## Distance to the site's neighbours, density of states near the Fermi level and change in volume per atom of phosphorus-doped crystals that contain carbon

The table below lists the distance to the site's neighbours, density of states near the Fermi level and change in volume per atom of 11 phosphorus-doped crystals that contain carbon, all calculated with PBE in Quantum ESPRESSO 7.5.

<table>
<tr><th>crystal</th><th>crystal structure</th><th>defect</th><th>mean distance to neighbours (Å)</th><th>DOS within 0.4 eV of the Fermi level (states/eV per atom)</th><th>change in volume (%)</th></tr>
<tr><td>Si4GeC3</td><td>P-43m</td><td>P-doped, cell of 32 atoms</td><td>2.1954</td><td>0.05</td><td>-1.6</td></tr>
<tr><td>Si4Ge3C</td><td>P-43m</td><td>P-doped, cell of 32 atoms</td><td>2.3329</td><td>0.15</td><td>-0.9</td></tr>
<tr><td>HfC</td><td>I4/mmm</td><td>P-doped, −0.8% biaxial strain in the (001) plane, cell of 32 atoms</td><td>2.4396</td><td>0.15</td><td>1.3</td></tr>
<tr><td>HfNbAlC</td><td>P-3m1</td><td>P-doped, cell of 32 atoms</td><td>2.3505</td><td>0.38</td><td>2.5</td></tr>
<tr><td>HfNbC2</td><td>P-6m2</td><td>P-doped, cell of 36 atoms</td><td>2.4630</td><td>0.36</td><td>2.5</td></tr>
<tr><td>Hf3TiC4</td><td>R-3m</td><td>P-doped, cell of 32 atoms</td><td>2.4158</td><td>0.17</td><td>2.6</td></tr>
<tr><td>TaSiC2</td><td>P-4m2</td><td>P-doped, cell of 32 atoms</td><td>2.4127</td><td>0.45</td><td>2.7</td></tr>
<tr><td>TaWSi2C4</td><td>P3m1</td><td>P-doped, cell of 32 atoms</td><td>2.3011</td><td>0.32</td><td>2.8</td></tr>
<tr><td>Nb2AlC</td><td>R-3m</td><td>P-doped, cell of 28 atoms</td><td>2.3495</td><td>0.59</td><td>3.0</td></tr>
<tr><td>TiC</td><td>P6_3/mmc</td><td>P-doped, cell of 32 atoms</td><td>2.2951</td><td>0.19</td><td>3.2</td></tr>
<tr><td>V2CN</td><td>P4/mmm</td><td>P-doped, cell of 32 atoms</td><td>2.2888</td><td>0.68</td><td>3.8</td></tr>
</table>

There is a general tendency in the table for the density of states near the Fermi level to be higher when the change in volume per atom is larger. P-doped TiC and P-doped HfNbAlC show that the rule can fail. The change in volume per atom is larger for P-doped TiC (3.2 %) than for P-doped HfNbAlC (2.5 %), whereas the density of states near the Fermi level is lower for P-doped TiC (0.19 states/eV per atom) than for P-doped HfNbAlC (0.38 states/eV per atom). Of the crystals listed, P-doped V2CN has the highest density of states near the Fermi level, 0.68 states/eV per atom, and P-doped Si4GeC3 the lowest, 0.05 states/eV per atom.